The 12 crystals of four elements in the following table are characterised by their band gap and effective hole mass, each value being the result of a calculation with PBE in CP2K 2026.2. It should be said that the structures were not relaxed in these calculations but had been relaxed beforehand with LDA.

```
crystal,band gap (eV),hole mass (mₑ)
Sc3AlIn2N6 (C2/m),0.9,0.31
La2ScAlO6 (P4/mmm),2.8,0.75
GaIn2AsP2 (Imm2),0.7,0.12
YGaBiN3 (P3m1),0.6,0.28
LuHf2NbO8 (Cmm2),2.7,2.45
MgTiSnO5 (Cmc2_1),3.1,1.39
SiGeSn2O8 (Cmm2),1.7,1.55
KTlTeCl6 (R-3m),2.2,2.02
NaLiTa2O6 (Cmmm),2.4,1.63
ZrTiPb2O6 (P4/mmm),1.5,0.40
ZrHfPb2S6 (Pmc2_1),1.0,0.56
AlGaIn4N6 (P3m1),0.4,0.18
```

The band gap broadly follows the effective hole mass, so that crystals whose effective hole mass is larger tend to have a band gap that is larger too. A departure from this tendency is seen for KTlTeCl6 and La2ScAlO6. Of the two, KTlTeCl6 has the larger effective hole mass, 2.02 mₑ compared with 0.75 mₑ, whereas its band gap, 2.2 eV, is smaller than the 2.8 eV of La2ScAlO6. The tendency is broken as well by LuHf2NbO8 and MgTiSnO5. Of the two, LuHf2NbO8 has the larger effective hole mass (2.45 mₑ against 1.39 mₑ), whereas its band gap is smaller: 2.7 eV for LuHf2NbO8 and 3.1 eV for MgTiSnO5. The largest band gap in the table belongs to MgTiSnO5 and the smallest to AlGaIn4N6, the two values being 3.1 eV and 0.4 eV. A mean band gap of 0.6 eV is found for the 3 crystals that contain gallium, and of 2.0 eV for the rest.